**Results for crystals of three elements: density of states near the Fermi level, net spin moment per atom and degree of spin polarisation near the Fermi level**

The table lists the density of states near the Fermi level, net spin moment per atom and degree of spin polarisation near the Fermi level of 14 crystals of three elements, calculated with PBEsol in VASP.

| crystal | DOS within 0.2 eV of the Fermi level (states/eV per atom) | net moment per atom (μB) | degree of spin polarisation (%) |
|---|---|---|---|
| Mn5Co4Pt (P4/mmm) | 0.756 | 2.1 | 74 |
| Mn3NiP (P4/mmm) | 0.905 | 1.8 | 38 |
| Fe2CoPt2 (I4mm) | 0.799 | 1.6 | 49 |
| Fe4Ni3Pt (I4/mmm) | 0.643 | 1.6 | 34 |
| FeCo2Pd2 (C2/m) | 0.967 | 1.4 | 71 |
| Mn3Zn5Ag2 (P4/mmm) | 0.533 | 0.8 | 38 |
| AlCo3Ni4 (P2/m) | 1.198 | 0.7 | 67 |
| CaCrO2 (P4/mmm) | 0.763 | 0.7 | 55 |
| MnCu2N2 (P-3m1) | 0.280 | 0.6 | 37 |
| CdCoTe2 (R3m) | 0.783 | 0.4 | 22 |
| ScNiO3 (R-3c) | 0.339 | 0.1 | 21 |
| Ni2CuAg (F-43m) | 1.282 | 0.1 | 41 |
| Co4Si3Ge (Pm) | 0.603 | 0.1 | 13 |
| Ti3VO6 (Pm) | 0.450 | 0.0 | 1 |

Crystals with a larger net spin moment per atom mostly have a higher degree of spin polarisation near the Fermi level as well. The tendency fails for Mn3NiP and AlCo3Ni4. Although Mn3NiP has the larger net spin moment per atom, 1.8 μB against 0.7 μB, its degree of spin polarisation near the Fermi level of 38 % is lower than the 67 % of AlCo3Ni4.